Listed below are the density, shear modulus and longitudinal speed of sound of 11 crystals that contain scandium. None of the values is taken from experiment: each was calculated with SevenNet-l3i5, with SevenNet 0.13.0 used for the runs.

```
crystal	structure	density (g/cm³)	shear modulus (GPa)	longitudinal speed of sound (km/s)
YScAl2N4	P2/m	4.7	64	7.6
LuScTi2O7	C2/m	4.6	44	6.4
YScGa4N6	Cm	5.2	59	6.6
Sc2AlGaN4	Cm	4.8	106	8.5
ScAl2Ga2N5	R3m	4.3	67	7.8
Sc2AlGaO6	P-6m2	4.3	86	8.4
Ba2ScTaO6	P4/mmm	6.8	88	6.1
Na3Sc3Ga2N6	P-6	3.7	43	6.1
ScAl2GaO6	R32	4.5	97	8.7
MgSc4ZnO8	F-43m	3.9	68	7.7
LaSc2S3	Immm	4.4	35	5.7
```

The shear modulus ranges from 35 GPa for LaSc2S3 to 106 GPa for Sc2AlGaN4. A tendency can be seen in the table: where the shear modulus is higher, the longitudinal speed of sound is usually higher too. If Ba2ScTaO6 is compared with YScAl2N4, the tendency is seen to be reversed. The shear modulus of Ba2ScTaO6 (88 GPa) is higher than that of YScAl2N4 (64 GPa), whereas its longitudinal speed of sound (6.1 km/s) is lower than that of YScAl2N4 (7.6 km/s).